# Screening results: maximum shift of a host atom and outward shift of the neighbours for point defects in crystals that contain ruthenium

We ran SevenNet-l3i5 calculations in SevenNet 0.13.0 for 9 point defects in crystals that contain ruthenium. The table gives the resulting maximum shift of a host atom and outward shift of the neighbours for each of them.

| crystal | crystal structure | defect | max. shift of a host atom (Å) | mean outward shift of neighbours (Å) |
|---|---|---|---|---|
| Sr2TiRuO6 | I4/m | Ti-on-Sr antisite, cell of 30 atoms | 1.250 | −0.1 |
| IrRu2WO8 | Cmmm | O vacancy (next to 1 Ir and 2 Ru), cell of 23 atoms | 0.659 | −0.5 |
| LiRuN | P6_3mc | N vacancy, +1.6% biaxial strain in the (0001) plane, cell of 23 atoms | 0.188 | −0.1 |
| LiRuSn4 | I4/mcm | Li-on-Sn antisite, cell of 24 atoms | 0.135 | 0.0 |
| RuO2 | P4_2/mnm | O vacancy, cell of 23 atoms | 0.121 | −0.1 |
| AlRu | CsCl type | Al vacancy, cell of 31 atoms | 0.106 | −0.1 |
| Ir6Ru | C2/m | Ir vacancy (next to 11 Ir and 1 Ru), cell of 27 atoms | 0.045 | 0.0 |
| LaRu2Si2 | I4/mmm | La vacancy, cell of 24 atoms | 0.044 | 0.0 |
| RuMo | WC type | Mo-on-Ru antisite, cell of 36 atoms | 0.017 | 0.0 |

On the whole, the maximum shift of a host atom and the outward shift of the neighbours run against each other: where the maximum shift of a host atom is larger, the outward shift of the neighbours tends to be smaller. Not every crystal fits, though. The Li-on-Sn antisite in LiRuSn4 has a maximum shift of a host atom of 0.135 Å against 0.106 Å for the Al vacancy in AlRu, but its outward shift of the neighbours, at 0.0 Å, is larger than the −0.1 Å of the Al vacancy in AlRu. Among these crystals, the Ti-on-Sr antisite in Sr2TiRuO6 has the largest maximum shift of a host atom, at 1.250 Å, while the Mo-on-Ru antisite in RuMo has the smallest maximum shift of a host atom, at 0.017 Å.